Density and lattice parameter b for a set of crystals of space group Pmn2_1 that contain bismuth

Listed below are the density and lattice parameter b of 9 crystals of space group Pmn2_1 that contain bismuth. All values were obtained from PBE calculations in VASP 6.6.1.

```
crystal     density (g/cm³)  b (Å)
Ga6BiSbAs4              5.5  8.427
CdBi2O6                 7.7  5.874
GaNi2Bi                10.1  6.229
NbBiO4                  5.6  5.878
OsBiP                  12.1  5.763
AlNiPdBi                9.5  6.354
ZnBi2O6                 7.6  5.848
InNi2Bi                10.2  6.553
Li3BiO4                 4.9  5.720
```

Within this table, the lattice parameter b cannot be inferred from the density. The two show no clear trend. A mean lattice parameter b of 5.830 Å is found for the 4 crystals that contain oxygen, and one of 6.665 Å for the rest. Among the listed crystals, the lattice parameter b is largest for Ga6BiSbAs4 (8.427 Å) and smallest for Li3BiO4 (5.720 Å). With density values of 5.5 g/cm³ and 5.6 g/cm³, Ga6BiSbAs4 and NbBiO4 are nearly identical in this respect, yet their lattice parameter b values, 8.427 Å and 5.878 Å, differ clearly. Volumes calculated with PBE tend to exceed measured values slightly, so the densities are slightly underestimated.